### Calculated density of states near the Fermi level and work function of films with (10-10) faces

The table below gives the density of states near the Fermi level and work function of 9 films with (10-10) faces. All values come from optB88-vdW calculations carried out in CP2K. We take the crystal structures from relaxations carried out beforehand with PBE.

| crystal | crystal structure | film | DOS within 0.2 eV of the Fermi level (states/eV per atom) | work function (eV) |
|---|---|---|---|---|
| ZrTa2N3(10-10) | P-62m | 13.7 Å | 0.4 | 5.13 |
| PtSb2(10-10) | P-3m1 | 13.8 Å | 0.5 | 4.70 |
| HfTaC2(10-10) | R-3m | 5.6 Å | 0.6 | 4.50 |
| TaMoN2(10-10) | P-3m1 | 10.0 Å | 0.4 | 4.47 |
| Ti2NbCN2(10-10) | P-3m1 | 5.3 Å | 0.8 | 4.20 |
| Ti3CN2(10-10) | P-3m1 | 10.5 Å | 0.4 | 4.12 |
| ZrHf2CN2(10-10) | P-3m1 | 11.3 Å | 0.3 | 4.03 |
| NbN(10-10) | NiAs type | 7.7 Å | 0.5 | 3.75 |
| Ti2CN(10-10) | P-3m1 | 10.4 Å | 0.6 | 3.34 |

ZrTa2N3(10-10) shows the largest work function in the table (5.13 eV), while Ti2CN(10-10) shows the smallest (3.34 eV). The data reveal no systematic link between the density of states near the Fermi level and the work function. A mean work function of 4.70 eV characterizes the 3 crystals that contain tantalum, compared with 4.02 eV for the others.